Tellurium vacancies: gap between filled and empty levels, defect formation energy and outward shift of the neighbours

For 9 tellurium vacancies, the table gives the gap between filled and empty levels, defect formation energy and outward shift of the neighbours that rVV10 calculations in the unnamed code yield.

```
crystal      crystal structure                                       defect  gap between filled and empty levels (eV)  defect formation energy (eV)  mean outward shift of neighbours (Å)
WMoTe4                   P-6m2  Te vacancy (next to 3 Mo), cell of 23 atoms                                       0.1                          2.71                                -0.087
Mo4Te5S3                    Cm   Te vacancy (site 3 of 5), cell of 23 atoms                                       0.0                          2.62                                -0.070
GeBi2Te4                  R-3m   Te vacancy (3-fold site), cell of 27 atoms                                       0.4                          1.49                                -0.179
ScGe2SbTe5                P3m1  Te vacancy (next to 3 Ge), cell of 35 atoms                                       0.4                          2.06                                 0.173
GeSb2Te2Se2                R3m  Te vacancy (next to 3 Sb), cell of 27 atoms                                       0.2                          1.46                                -0.180
Ge3SnTeSe3                  Pm                 Te vacancy, cell of 31 atoms                                       0.1                          1.76                                -0.249
WMo3Te7S                    Cm   Te vacancy (site 1 of 7), cell of 23 atoms                                       0.2                          2.50                                -0.103
GeBi2Sb2Te7               P3m1   Te vacancy (site 7 of 7), cell of 47 atoms                                       0.3                          1.46                                -0.235
Mo2Te3Se                  P3m1   Te vacancy (site 2 of 3), cell of 23 atoms                                       0.0                          2.60                                -0.049
```

The outward shift of the neighbours ranges from -0.249 Å for the Te vacancy in Ge3SnTeSe3 to 0.173 Å for the Te vacancy in ScGe2SbTe5. When we move to crystals whose outward shift of the neighbours is larger, the defect formation energy mostly becomes higher too.

Compare the Te vacancy in ScGe2SbTe5 with the Te vacancy in WMoTe4: the outward shift of the neighbours is 0.173 Å for the Te vacancy in ScGe2SbTe5 and -0.087 Å for the Te vacancy in WMoTe4, while the defect formation energy is 2.06 eV and 2.71 eV. So the crystal with the larger outward shift of the neighbours here has the lower defect formation energy. The comparison of the Te vacancy in GeSb2Te2Se2 with the Te vacancy in Ge3SnTeSe3 shows the same kind of departure. With -0.180 Å against -0.249 Å, the Te vacancy in GeSb2Te2Se2 has the larger outward shift of the neighbours, but its defect formation energy of 1.46 eV is lower than that of the Te vacancy in Ge3SnTeSe3, which is 1.76 eV. The calculations treat the defects as neutral and take the pure elements as the source and sink of exchanged atoms.